**Project table of sheets that contain oxygen with layer spacing and work function**

We ran r2SCAN+D3(BJ) calculations in VASP 6.6.1 on 6 sheets that contain oxygen and collected their layer spacing and work function in the table below.

```
crystal,form,layer spacing (Å),work function (eV)
In2O,"turned 180°, In over a deeper In",6.8264,4.26
TiBrO,2 layers,7.9343,4.83
TiClO,2 layers,7.5730,5.15
IrO2,"parallel, O over O",4.6623,6.71
CuO2,2 layers,3.9607,7.86
CoO2,4 layers,4.3115,8.08
```

There is a rough trend in the table: a larger layer spacing mostly comes with a smaller work function. For TiBrO and In2O the rule breaks down. The layer spacing is 7.9343 Å for TiBrO and 6.8264 Å for In2O, while the work function is 4.83 eV for TiBrO and 4.26 eV for In2O, so the work function of TiBrO is larger. Of all the entries, CoO2 has the largest work function, at 8.08 eV, and In2O has the smallest, at 4.26 eV.